### Calculated outward shift of the neighbours, maximum shift of a host atom and maximum gap near the Fermi level of point defects in crystals that contain silicon

All values in the table were calculated with PBEsol using GPAW. They cover the outward shift of the neighbours, maximum shift of a host atom and maximum gap near the Fermi level of 9 point defects in crystals that contain silicon.

| crystal | crystal structure | defect | mean outward shift of neighbours (Å) | max. shift of a host atom (Å) | max. gap near the Fermi level (eV) |
|---|---|---|---|---|---|
| Si5Ge2 | Cm | Ge-on-Si antisite (site 2 of 10), cell of 42 atoms | 0.040 | 0.041 | 0.45 |
| SiGe | Pmma | Ge-on-Si antisite, −1.2% biaxial strain in the (100) plane, cell of 32 atoms | 0.039 | 0.041 | 0.26 |
| SiC | R3m | C vacancy (site 3 of 5), cell of 39 atoms | 0.028 | 0.049 | 0.84 |
| Si3Ge3N8 | C2 | N vacancy (site 3 of 4), cell of 27 atoms | −0.056 | 0.285 | 1.11 |
| Si2GeN4 | P2_1/m | N vacancy (site 2 of 4), cell of 27 atoms | −0.110 | 0.232 | 1.20 |
| MgSiAs2O8 | Amm2 | As vacancy (site 1 of 2), cell of 23 atoms | −0.135 | 0.712 | 0.97 |
| Si5SnC6 | Cm | C-on-Si antisite (site 5 of 5), cell of 24 atoms | −0.206 | 0.232 | 0.67 |
| NbInSi2O8 | I-4m2 | O vacancy (3-fold site), cell of 35 atoms | −0.211 | 0.674 | 1.81 |
| TiSiC2 | P3m1 | C-on-Si antisite, cell of 36 atoms | −0.244 | 0.275 | 0.85 |

The O vacancy in NbInSi2O8 has the largest maximum gap near the Fermi level in the table (1.81 eV), and the Ge-on-Si antisite in SiGe has the smallest maximum gap near the Fermi level (0.26 eV). Across the table, maximum gap near the Fermi level and maximum shift of a host atom largely rise together. The N vacancy in Si2GeN4 and the As vacancy in MgSiAs2O8 do not follow this: the N vacancy in Si2GeN4 has the larger maximum gap near the Fermi level (1.20 eV against 0.97 eV), but its maximum shift of a host atom is smaller (0.232 Å against 0.712 Å).